## Crystals of three elements: calculated density and mean nearest-neighbour distance

We calculated the density and mean nearest-neighbour distance for 10 crystals of three elements and collected the results in the table below. The method was MACE-MPA-0, and the program was MACE. We did not calculate the mean atomic mass. It came straight from the formula of each crystal.

```
crystal,structure,density (g/cm³),mean atomic mass (u),mean nearest-neighbour distance (Å)
Ta2WC3,I4/mmm,14.71,96.96,2.1942
WMoO6,P4/n,5.42,46.97,1.8492
NbAg5Sn2,Pmm2,9.34,108.71,2.9153
Ga4PN3,Pm-3m,6.20,43.99,2.2756
Cd4Te3Se,I-42m,5.41,113.93,2.7712
SiPbC2,R3m,7.44,64.83,1.9957
Ir4SiGe,R-3m,15.43,144.93,2.4490
VBC,P-6m2,5.50,24.59,1.8514
WSiN2,P3m1,9.60,59.98,1.8516
Cr2NiSe4,spinel,5.86,68.37,2.3705
```

The largest mean nearest-neighbour distance in the table belonged to NbAg5Sn2, with 2.9153 Å, and the smallest to WMoO6, with 1.8492 Å. The mean nearest-neighbour distance and the mean atomic mass tended to move together. Crystals whose mean nearest-neighbour distance was larger mostly had a mean atomic mass that was higher. Not all crystals followed this. Compared with Ir4SiGe, NbAg5Sn2 had a larger mean nearest-neighbour distance, 2.9153 Å against 2.4490 Å, and still a lower mean atomic mass, 108.71 u against 144.93 u.